**Mean nearest-neighbour distance and formation energy of crystals of two elements**

For 16 crystals of two elements, the table gives the mean nearest-neighbour distance and formation energy as calculated in the unnamed code at the r2SCAN level. The mean atomic mass was obtained from the formula and is not an output of the runs.

| crystal | mean nearest-neighbour distance (Å) | mean atomic mass (u) | formation energy (eV/atom) |
|---|---|---|---|
| AlCu3 (Pm-3n) | 2.3718 | 54 | -0.15 |
| Si3Ge5 (Pm) | 2.4022 | 56 | 0.03 |
| Zr2C (Fd-3m) | 2.2950 | 65 | -0.79 |
| Cu2Ru (Immm) | 2.4759 | 76 | 0.31 |
| Ga8Cd3 (Immm) | 2.6713 | 81 | 0.11 |
| GaMo3 (Pm-3n) | 2.5426 | 89 | -0.19 |
| Cs2O (R-3m) | 2.8507 | 94 | -1.12 |
| Ru3Ge (P6_3/mmc) | 2.6338 | 94 | 0.14 |
| CoAg3 (Cu3Au type) | 2.8380 | 96 | 0.26 |
| In3Sn (Cm) | 2.8771 | 116 | 0.03 |
| AuCl (I4_1/amd) | 2.3087 | 116 | -0.32 |
| Ag3Pt (I4/mmm) | 2.8557 | 130 | -0.01 |
| GaPt (P2_13) | 2.6011 | 132 | -0.68 |
| Ir3Ru (Imm2) | 2.6862 | 169 | 0.02 |
| ZnPb3 (Fm-3m) | 3.3069 | 172 | 0.16 |
| SnPb7 (P3m1) | 2.9684 | 196 | 0.17 |

The mean nearest-neighbour distance is largest for ZnPb3, at 3.3069 Å, and smallest for Zr2C, at 2.2950 Å. Compared pair by pair, the crystal whose mean atomic mass is higher usually has the larger mean nearest-neighbour distance too. AuCl and Ga8Cd3 run counter to this tendency. The mean atomic mass of AuCl (116 u) exceeds that of Ga8Cd3 (81 u), whereas the mean nearest-neighbour distance of AuCl (2.3087 Å) is smaller than that of Ga8Cd3 (2.6713 Å). GaPt is another exception: it has the higher mean atomic mass (132 u against 94 u for Cs2O), yet its mean nearest-neighbour distance is smaller (2.6011 Å against 2.8507 Å). With a mean atomic mass of 169 u for Ir3Ru and 172 u for ZnPb3, the two are close, yet their mean nearest-neighbour distances differ: 2.6862 Å against 3.3069 Å.